**Computed densities of states near the Fermi level across crystals of three elements**

The densities of states near the Fermi level of 7 crystals of three elements were computed in tblite at the GFN1-xTB level and are listed here. Structures come from a prior relaxation with r2SCAN. The mean atomic mass is not a calculated result but follows from the formula.

| crystal | DOS within 0.2 eV of the Fermi level (states/eV per atom) | mean atomic mass (u) |
|---|---|---|
| Si3Ge4Sn (Cm) | 0.069 | 61.69 |
| Ti4TeS3 (P-6m2) | 4.510 | 51.91 |
| Si5Ge4C (R3m) | 0.054 | 44.30 |
| TaSi4C5 (Imm2) | 0.447 | 35.33 |
| Si6SnC3 (Cm) | 0.245 | 32.33 |
| Si5Ge2C3 (I-4m2) | 0.101 | 32.17 |
| B2AsN (C2/m) | 0.135 | 27.64 |

Ti4TeS3 has the highest density of states near the Fermi level, 4.510 states/eV per atom, while Si5Ge4C has the lowest, 0.054 states/eV per atom. In this table, the mean atomic mass and the density of states near the Fermi level show no clear relation.